A table of mean nearest-neighbour distance and effective electron mass for crystals of space group P-62m

Here we look at 8 crystals of space group P-62m. For each one, the table gives the mean nearest-neighbour distance and effective electron mass as calculated with PBE using VASP 6.6.1. These results do not tell us which of the crystals can be made. Some of them have only ever existed on paper.

| crystal | mean nearest-neighbour distance (Å) | electron mass (mₑ) |
|---|---|---|
| PbBPF10 | 1.6203 | 1.25 |
| NaS | 2.5227 | 0.38 |
| Rb5AgSe3 | 3.1027 | 0.26 |
| K5CuS3 | 2.7982 | 0.29 |
| Ba2NaLiAs2 | 3.1185 | 0.19 |
| CaBPF10 | 1.6064 | 0.78 |
| Rb5NaSe3 | 3.1863 | 0.26 |
| K5LiS3 | 2.8316 | 0.35 |

Among these crystals, Rb5NaSe3 has the largest mean nearest-neighbour distance (3.1863 Å). The smallest value, 1.6064 Å, is found for CaBPF10. Next, compare effective electron mass and mean nearest-neighbour distance. In this table, a larger effective electron mass usually goes along with a smaller mean nearest-neighbour distance. Exceptions do occur, such as PbBPF10 compared with CaBPF10. With 1.25 mₑ against 0.78 mₑ, PbBPF10 has the larger effective electron mass, but its mean nearest-neighbour distance (1.6203 Å) is larger than that of CaBPF10 (1.6064 Å).